### Calculated maximum zone-centre phonon frequency without LO shift, volume per atom and minimum optical phonon frequency of crystals of two elements

The table lists 12 crystals of two elements with their maximum zone-centre phonon frequency without LO shift, volume per atom and minimum optical phonon frequency, calculated with PBE+D3 in VASP 6.6.1. The mean atomic mass is not a calculated result. It follows from the formula.

| crystal | structure | mean atomic mass (u) | max. phonon at Γ, no LO shift (cm⁻¹) | volume per atom (Å³) | min. optical phonon at Γ (cm⁻¹) |
|---|---|---|---|---|---|
| CdSe | wurtzite | 95.69 | 185.59 | 28.633 | 27.4 |
| InSe | R3m | 96.90 | 220.32 | 29.978 | 40.1 |
| Mg3Bi2 | P-3m1 | 98.17 | 238.12 | 27.570 | 52.7 |
| Mg3Sb2 | P-3m1 | 63.29 | 251.96 | 25.800 | 74.1 |
| Mg3As2 | P-3m1 | 44.55 | 288.71 | 20.858 | 109.4 |
| Al2Cu | antifluorite | 39.17 | 290.48 | 15.579 | 268.9 |
| GaSe | P-6m2 | 74.35 | 301.41 | 25.033 | 19.3 |
| Mg3P2 | P-3m1 | 26.97 | 345.87 | 18.984 | 158.5 |
| Li3P | P6_3/mmc | 12.95 | 507.98 | 13.883 | 129.4 |
| BeCl2 | CdI2 type | 26.64 | 521.41 | 17.742 | 88.3 |
| AlN | wurtzite | 20.49 | 720.60 | 10.485 | 238.9 |
| LiC | Immm | 9.48 | 1887.87 | 11.355 | 300.7 |

InSe has the largest volume per atom (29.978 Å³) and AlN the smallest volume per atom (10.485 Å³). A tendency is seen for the mean atomic mass to be higher in crystals whose volume per atom is larger.

An exception is CdSe: its volume per atom is larger than that of Mg3Bi2 (28.633 Å³ against 27.570 Å³), yet its mean atomic mass is lower (95.69 u against 98.17 u). Mean volume per atom: 27.881 Å³ for the 3 crystals that contain selenium, 18.028 Å³ for all others.